Calculations with PBE, carried out in CP2K 2026.2, give the density and mean nearest-neighbour distance of the 11 crystals of space group P3m1 listed below.

```
crystal     density (g/cm³)  mean nearest-neighbour distance (Å)
MnFePd                8.505                                2.626
ZnCd2S3               4.422                                2.464
GaB2Sb2As             5.529                                2.278
TaNb2CN2             10.159                                2.229
Hf3Mo3C2N4           11.036                                2.226
HfSi5Ge3C3            5.167                                2.186
Si3Ge2C               3.719                                2.166
Mg2CdO3               4.141                                2.034
Zn2CdO3               5.799                                2.027
VGaC2                 4.840                                1.935
GaInBN3               5.822                                1.795
```

As far as this table shows, the mean nearest-neighbour distance cannot be told from the density.